Point defects in crystals that contain zirconium: change in volume per atom, distance to the site's neighbours and density of states near the Fermi level

The table below lists the change in volume per atom, distance to the site's neighbours and density of states near the Fermi level of 8 point defects in crystals that contain zirconium, all calculated with rev-vdW-DF2 in CP2K.

```
crystal     crystal structure                     defect  change in volume (%)  mean distance to neighbours (Å)  DOS within 0.4 eV of the Fermi level (states/eV per atom)
ZrHfV4                  F-43m  W-doped, cell of 24 atoms                  -1.6                             2.99                                                        1.7
ZrTiPt2Te8               P2/m                   12.5% Bi                   0.8                             2.82                                                        0.5
ZrHfBr3Cl3               P31m                   11.1% Se                   1.0                             2.56                                                        0.2
ZrHfTa2Se8               P2/m                   12.5% As                  -0.6                             2.63                                                        0.3
ZrTaSe4                  C2/c                     25% Al                  -0.5                             2.59                                                        0.4
ZrMoTe4                 P-6m2                   2.78% Br                  -0.2                             2.69                                                        0.4
ZrCo2Si2               I4/mmm  W-doped, cell of 25 atoms                  -1.8                             2.93                                                        0.6
ZrTi3NbN5                I4mm                      10% S                  11.2                             2.55                                                        0.4
```

- Of the crystals listed, W-doped ZrHfV4 has the highest density of states near the Fermi level, 1.7 states/eV per atom, and ZrHfBr3Cl3 with 11.1% Se the lowest, 0.2 states/eV per atom.
- There is a general tendency in the table for the density of states near the Fermi level to be higher when the distance to the site's neighbours is larger.
- An exception is found in ZrHfTa2Se8 with 12.5% As and ZrTi3NbN5 with 10% S, where the crystal with the larger distance to the site's neighbours, ZrHfTa2Se8 with 12.5% As (2.63 Å against 2.55 Å), has the lower density of states near the Fermi level, 0.3 states/eV per atom against 0.4 states/eV per atom.